# Summary of densities of states near the Fermi level in crystals that contain copper

The table lists densities of states near the Fermi level for 6 crystals that contain copper, calculated with LDA in FLEUR. Structures were relaxed beforehand with PBE. The mean atomic mass is not a calculated result but follows from the formula.

| crystal | mean atomic mass (u) | DOS within 0.2 eV of the Fermi level (states/eV per atom) |
|---|---|---|
| ZnCdCu2O4 (P4/mmm) | 46.1 | 0.51 |
| NiCu2 (I4/mmm) | 61.9 | 0.66 |
| Cu3Sn (Pmmn) | 77.3 | 0.28 |
| Cu3Pt (Cu3Au type) | 96.4 | 0.44 |
| Al2Cu3Ir3 (R-3m) | 102.7 | 0.69 |
| CuAuSn2 (Pnnm) | 124.5 | 0.34 |

Here the density of states near the Fermi level and the mean atomic mass are not clearly related. Al2Cu3Ir3 shows the highest density of states near the Fermi level here (0.69 states/eV per atom), while Cu3Sn shows the lowest (0.28 states/eV per atom).